# Computed density of states near the Fermi level, mean nearest-neighbour distance and density across crystals that contain niobium

For this exercise we computed the density of states near the Fermi level, mean nearest-neighbour distance and density of 10 crystals that contain niobium with r2SCAN, using the unnamed plane-wave code, and collected the results in the following table. Unlike the other columns, the mean atomic mass was not calculated but simply follows from the formula of each crystal.

| crystal | structure | DOS within 0.2 eV of the Fermi level (states/eV per atom) | mean nearest-neighbour distance (Å) | mean atomic mass (u) | density (g/cm³) |
|---|---|---|---|---|---|
| Nb3In | Pm-3n | 1.5 | 2.7330 | 98 | 8.73 |
| HfNbC2 | P-6m2 | 0.6 | 2.3010 | 74 | 9.97 |
| NbAu2 | I4/mmm | 0.6 | 2.8370 | 162 | 15.43 |
| Nb7Mo | I4/mmm | 1.3 | 2.8303 | 93 | 8.77 |
| TiNbO4 | I-4m2 | 0.4 | 1.9963 | 34 | 4.58 |
| ZrHfNb2N4 | P3m1 | 0.3 | 2.2200 | 64 | 9.47 |
| Nb3Au | Pm-3n | 1.4 | 2.6857 | 119 | 11.12 |
| Nb4Cu3 | P6/mmm | 0.9 | 2.5636 | 80 | 8.78 |
| NbAu2 | P6/mmm | 0.3 | 2.7088 | 162 | 15.66 |
| TaNbMo4 | Cmmm | 0.4 | 2.7457 | 110 | 11.14 |

As a rule, though not without exceptions, the crystals whose mean atomic mass is higher are also those whose density is higher. Not every pair follows the trend. Compare Nb3In and HfNbC2: the mean atomic mass is 98 u for Nb3In and 74 u for HfNbC2, while the density is 8.73 g/cm³ and 9.97 g/cm³, so here the density is lower for the crystal whose mean atomic mass is higher. It may seem surprising that Nb3In is less dense than HfNbC2 while having heavier atoms. The explanation is the volume per atom, which is 18.71 Å³ for Nb3In and only 12.30 Å³ for HfNbC2. Density is mass over volume per atom, and the extra room more than makes up for the heavier atoms. The 3 crystals that contain gold have a mean density of 14.07 g/cm³, while the others average 8.78 g/cm³. Of all the crystals here, NbAu2 (P6/mmm) has the highest density (15.66 g/cm³), while TiNbO4 has the lowest (4.58 g/cm³).